# Results for crystals that contain sulfur: volume per atom and band gap

Calculations with PBEsol+D3 in GPAW were made for 10 crystals that contain sulfur, and the volume per atom and band gap obtained from them are listed below. The mean atomic mass was not a result of the calculations. It followed directly from the formula.

| crystal | mean atomic mass (u) | volume per atom (Å³) | band gap (eV) |
|---|---|---|---|
| Hg2TeS (P-4m2) | 140 | 28.8 | 0.000 |
| Cd2SeS (P-6m2) | 84 | 20.8 | 0.209 |
| CdZnS2 (P3m1) | 60 | 21.3 | 1.390 |
| AgGaS2 (I-42d) | 60 | 20.6 | 0.917 |
| ZnS (P6_3mc) | 49 | 18.7 | 2.232 |
| Mg4Te2SeS (P-42m) | 58 | 27.7 | 1.758 |
| Ga2SeS (P6_3mc) | 63 | 22.4 | 1.089 |
| Na3PS4 (I-43m) | 29 | 20.2 | 2.045 |
| HgS (zinc blende) | 116 | 24.7 | 0.000 |
| GaInS2 (P-3m1) | 62 | 23.0 | 1.000 |

Where the mean atomic mass was higher, the band gap was mostly smaller. One exception was Ga2SeS: its mean atomic mass was higher than that of AgGaS2 (63 u against 60 u), yet its band gap, 1.089 eV, was larger than the 0.917 eV of AgGaS2.